# Computed values of work function and density of states near the Fermi level for films that contain platinum

The table lists the work function and density of states near the Fermi level of 10 films that contain platinum, all calculated with optB88-vdW in VASP. All crystals were taken in structures that had already been relaxed with PBEsol.

| crystal | crystal structure | film | work function (eV) | DOS within 0.2 eV of the Fermi level (states/eV per atom) |
|---|---|---|---|---|
| Fe2Ni3Pt3(111) | – | 8 Å, Pt at the surface | 5.6 | 0.857 |
| Pt2Bi3Sb(0001) | R-3 | 11.9 Å | 4.4 | 0.621 |
| PtSi(010) | Pnma | 3.6 Å | 5.3 | 0.579 |
| PtIrSiGe(100) | Pmn2_1 | 3.6 Å | 4.9 | 0.474 |
| PtIrSi2(010) | P2_1/m | 7.1 Å | 5.1 | 0.456 |
| PdPtGe2(010) | Pmc2_1 | 18.4 Å | 5.0 | 0.434 |
| Ga3Pt2(0001) | P-3m1 | 5.2 Å | 4.7 | 0.427 |
| Pt2Te3Se(10-10) | – | 14 Å, Se at the surface | 5.4 | 0.407 |
| Zn2NiPt(110) | Pmmm | 10.7 Å | 5.1 | 0.370 |
| NiPtSiGe(110) | P4mm | 9.4 Å | 4.9 | 0.252 |

No crystal in the table had a density of states near the Fermi level above that of Fe2Ni3Pt3(111), which was 0.857 states/eV per atom, or below that of NiPtSiGe(110), which was 0.252 states/eV per atom. Within this table, no clear connection was found between the density of states near the Fermi level of a crystal and its work function. Averaged over the 3 crystals that contain germanium, the density of states near the Fermi level was 0.387 states/eV per atom. For the rest it was 0.531 states/eV per atom.